Calculations with PBEsol in the unnamed plane-wave code provide the band gap and Poisson's ratio of 12 crystals of space group C2/m, which are set out in the table below. The band gaps obtained with PBEsol should be read with the understanding that this method usually underestimates them relative to measurement. It should be kept in mind that such calculations do not establish whether every one of these crystals can be synthesised, and some are known only as hypothetical structures.

\begin{tabular}{lrr}
\hline
crystal & band gap (eV) & Poisson's ratio \\
\hline
Ba2Nb2O7 & 4.3 & 0.37 \\
GaInS3 & 0.3 & 0.36 \\
Mg2Zn2SiGeS8 & 0.0 & 0.35 \\
Ni2BC & 0.0 & 0.35 \\
AlGa2Ag3O6 & 1.0 & 0.35 \\
NbAlO4 & 3.6 & 0.32 \\
Y2Si2Se7 & 0.3 & 0.31 \\
MgSb2O6 & 1.4 & 0.30 \\
CdPb5S6 & 0.7 & 0.30 \\
Si3Ge & 0.4 & 0.22 \\
Mg2TaN3 & 1.1 & 0.20 \\
Hf2TiNbC4 & 0.0 & 0.20 \\
\hline
\end{tabular}

For the crystals considered here, knowing the Poisson's ratio says little about the band gap, as no consistent relation between them can be seen.